This brief records the maximum gap near the Fermi level, change in volume per atom and maximum atomic spin moment calculated for 6 point defects in crystals that contain lead. All values came from PBEsol calculations run in the unnamed plane-wave code.

```
crystal    crystal structure                                          defect  max. gap near the Fermi level (eV)  change in volume (%)  max. spin moment of an atom (μB)
PbTe               rock salt                      Mn-doped, cell of 32 atoms                               0.575                 −1.88                              4.41
BaTi2PbO6               I4mm                       N-doped, cell of 40 atoms                               1.123                  0.84                              0.51
CaMo2PbO8                I-4                                        3.12% Cl                               1.907                  2.31                              0.36
PbSb2S3O3                 Cm                      Sn-doped, cell of 27 atoms                               1.284                  0.31                              0.26
PbTiO3                  P4mm  4.17% P, +2% biaxial strain in the (001) plane                               0.650                  4.56                              0.26
ZrTiPb2O6               P4mm                      Sb-doped, cell of 40 atoms                               2.281                  0.84                              0.21
```

Crystals with a larger maximum gap near the Fermi level mostly had a smaller maximum atomic spin moment. CaMo2PbO8 with 3.12% Cl (maximum gap near the Fermi level 1.907 eV, maximum atomic spin moment 0.36 μB) and PbTiO3 with 4.17% P (maximum gap near the Fermi level 0.650 eV, maximum atomic spin moment 0.26 μB) did not fit: the crystal with the larger maximum gap near the Fermi level had the larger maximum atomic spin moment. The largest maximum gap near the Fermi level in the table belonged to Sb-doped ZrTiPb2O6 (2.281 eV), the smallest to Mn-doped PbTe (0.575 eV).